The following table contains calculated values of shear modulus, longitudinal speed of sound and volume per atom for 16 crystals of four elements. The calculations were carried out in UPET with PET-OMat-S.

```
crystal              shear modulus (GPa)  longitudinal speed of sound (km/s)  volume per atom (Å³)
Na3LiBrCl3 (R3m)                     4.2                               3.496                29.103
Zn3Hg2Se3S2 (R3m)                   21.6                               3.686                24.906
TiSn3Se2S6 (C2)                     23.1                               3.973                24.309
ZnSiSbP (Pmm2)                      31.5                               4.893                23.538
CuAgSnBi (P3m1)                     14.1                               2.868                23.153
YScGaAu (F-43m)                     14.3                               3.573                21.646
Al2CuAsS2 (I-4m2)                   36.0                               5.913                20.219
Pd3Pt2IrGe3 (Pm)                    42.8                               4.141                15.617
CoCuAgSn (Pmm2)                     32.4                               3.981                15.406
Co2PdIrGe4 (Pm)                     55.3                               4.699                14.918
ZrCoRuSi2 (I-4m2)                   87.9                               6.512                14.718
B3SbAsP (P3m1)                     104.3                               7.290                14.676
MgMn6Al3As3 (P-6m2)                 70.8                               5.851                14.377
NiMoSiGe (Pmm2)                     51.5                               5.486                13.540
FeCoNiCu (Pmn2_1)                   67.8                               5.217                11.272
ZrCr2MoN4 (P3m1)                   151.8                               7.738                 9.952
```

Of all crystals in the table, Na3LiBrCl3 has the largest volume per atom, 29.103 Å³, while ZrCr2MoN4 has the smallest volume per atom, 9.952 Å³. When the crystals are compared in pairs, the one with the larger volume per atom usually has the lower shear modulus. An exception to this tendency is formed by ZrCoRuSi2 and NiMoSiGe. The volume per atom of ZrCoRuSi2 is larger (14.718 Å³ against 13.540 Å³), yet its shear modulus (87.9 GPa) is higher than that of NiMoSiGe (51.5 GPa). If only the 3 crystals that contain sulfur are considered, a mean volume per atom of 23.145 Å³ is obtained, compared with 17.070 Å³ for the remaining crystals. Calculations like these are not able to show that every one of these crystals can be made. A number of them exist only on paper.